## Molybdenum-doped crystals, change in volume per atom, distance to the site's neighbours and substitution energy

The table below holds the change in volume per atom, distance to the site's neighbours and substitution energy for 16 molybdenum-doped crystals. All values are computed with PET-OMat-S in UPET.

| crystal | crystal structure | defect | change in volume (%) | mean distance to neighbours (Å) | substitution energy (eV) |
|---|---|---|---|---|---|
| Ta5Si3 | P6_3/mcm | Mo-doped, cell of 32 atoms | -0.6 | 2.61 | 0.12 |
| TiC | rock salt | Mo-doped, cell of 32 atoms | -0.1 | 2.16 | 1.02 |
| WS3 | ReO3 type | Mo-doped, cell of 32 atoms | 0.0 | 2.34 | 0.06 |
| NbSiC2 | P3m1 | Mo-doped, cell of 32 atoms | -0.9 | 2.02 | 0.54 |
| TaSi2 | P6_422 | Mo-doped, cell of 27 atoms | -0.9 | 2.68 | 0.07 |
| ZrHfCN | R3m | Mo-doped, cell of 28 atoms | -1.1 | 2.30 | 2.55 |
| Ti6Ni16Ge7 | Fm-3m | Mo-doped, cell of 29 atoms | -0.4 | 2.93 | 1.52 |
| W3Si5Ge | Fmm2 | Mo-doped, cell of 27 atoms | -0.1 | 2.64 | -0.49 |
| LiFeP | P4/nmm | Mo-doped, cell of 24 atoms | 3.2 | 2.36 | 1.38 |
| Rh | fcc | Mo-doped, cell of 27 atoms | 0.3 | 2.68 | -1.24 |
| Au | fcc | Mo-doped, cell of 27 atoms | -0.2 | 2.91 | 1.42 |
| ZrHf | WC type | Mo-doped, cell of 36 atoms | -1.1 | 3.13 | 1.10 |
| ZrCo2Si2 | I4/mmm | Mo-doped, cell of 25 atoms | -1.6 | 2.95 | 2.50 |
| Hf2Ta3NbC6 | P2/m | Mo-doped, cell of 24 atoms | -0.6 | 2.27 | 1.58 |
| YTaW4 | F-43m | Mo-doped, cell of 24 atoms | -0.4 | 3.20 | 0.92 |
| TiB2 | P6/mmm | Mo-doped, cell of 24 atoms | -0.1 | 2.39 | 1.77 |

In this table Mo-doped YTaW4 reaches the largest distance to the site's neighbours, 3.20 Å, while Mo-doped NbSiC2 has the smallest distance to the site's neighbours, 2.02 Å. Across this table, the change in volume per atom shows no clear dependence on the distance to the site's neighbours.

For the defects, the charge is zero and the reference for exchanged atoms is the pure elements.